For 14 films that contain sulfur, the mean nearest-neighbour distance, band gap and work function were calculated with PBEsol using the unnamed plane-wave code. The results are tabulated below.

```
crystal         crystal structure                    film  mean nearest-neighbour distance (Å)  band gap (eV)  work function (eV)
LiNiSO(11-20)                P3m1                   4.5 Å                               1.9596           0.00                5.09
NiS(11-20)                    R3m                  14.1 Å                               2.1923           0.00                5.27
MnFeSeS(11-20)                R3m                   3.5 Å                               2.2515           0.00                4.82
Sc6As2S(110)                 C2/m                  14.1 Å                               2.5946           0.00                3.41
PbS(110)                rock salt                  10.4 Å                               2.8347           0.00                4.26
Nb3S4(0001)                P6_3/m                   8.4 Å                               2.4111           0.00                4.37
ZrS(10-10)                      –  12 Å, S at the surface                               2.5589           0.00                3.76
InS(010)                     Pnnm                  16.0 Å                               2.5519           0.00                4.36
Ti2Nb2SO7(100)                  –  13 Å, S at the surface                               1.9712           0.00                5.42
CuAsS(001)                   Pnma                  10.7 Å                               2.2145           0.00                4.87
V5S4(110)                    I4/m                  18.8 Å                               2.3182           0.00                3.64
MgNb2S4(001)                 Pnnm                   8.4 Å                               2.4184           0.00                4.16
LuS(001)                rock salt                  15.9 Å                               2.5892           0.00                2.56
Ge2TeS(10-10)                   –   7 Å, S at the surface                               2.6713           0.00                4.82
```

The table showed a tendency for the work function to be smaller in crystals whose mean nearest-neighbour distance was larger. Ge2TeS(10-10) and V5S4(110) were one exception. Although Ge2TeS(10-10) had the larger mean nearest-neighbour distance (2.6713 Å, against 2.3182 Å for V5S4(110)), its work function of 4.82 eV was larger than the 3.64 eV of V5S4(110). The mean nearest-neighbour distance ranged from 1.9596 Å for LiNiSO(11-20) up to 2.8347 Å for PbS(110).